**Crystals of space group R-3m: density and mean nearest-neighbour distance**

This file holds density and mean nearest-neighbour distance for 13 crystals of space group R-3m. The values come from PET-OMat-S calculations run in UPET. The mean atomic mass is given by the formula of each crystal. It is not a result of the calculations.

```
crystal     density (g/cm³)  mean atomic mass (u)  mean nearest-neighbour distance (Å)
Bi2Se3                 7.73                   131                               2.9423
CuSbTe2                7.05                   110                               2.8988
NiSn                   8.57                    89                               2.6760
Lu2Zn17                8.05                    77                               2.6193
Co3Pd3Sn2             10.12                    92                               2.5910
Li2Zn4NiPt             8.16                    66                               2.5443
LaNi2Si                6.75                    71                               2.5204
InFe6Si                8.10                    60                               2.3898
ZrTiC2                 5.81                    41                               2.2444
Sc3Ga2N5               5.27                    34                               2.2026
Zr2HfNbO8              7.34                    48                               2.1917
Zr2Ti3N5               6.18                    40                               2.1799
ScVC2                  4.72                    30                               2.1543
```

The table shows a trend. Where the mean nearest-neighbour distance is larger, the mean atomic mass is mostly higher. NiSn is an exception. Its mean nearest-neighbour distance is larger than that of Co3Pd3Sn2 (2.6760 Å against 2.5910 Å). Yet its mean atomic mass is lower: 89 u against 92 u. Among these crystals, the mean nearest-neighbour distance of Bi2Se3 is largest, at 2.9423 Å. The mean nearest-neighbour distance of ScVC2 is smallest, at 2.1543 Å.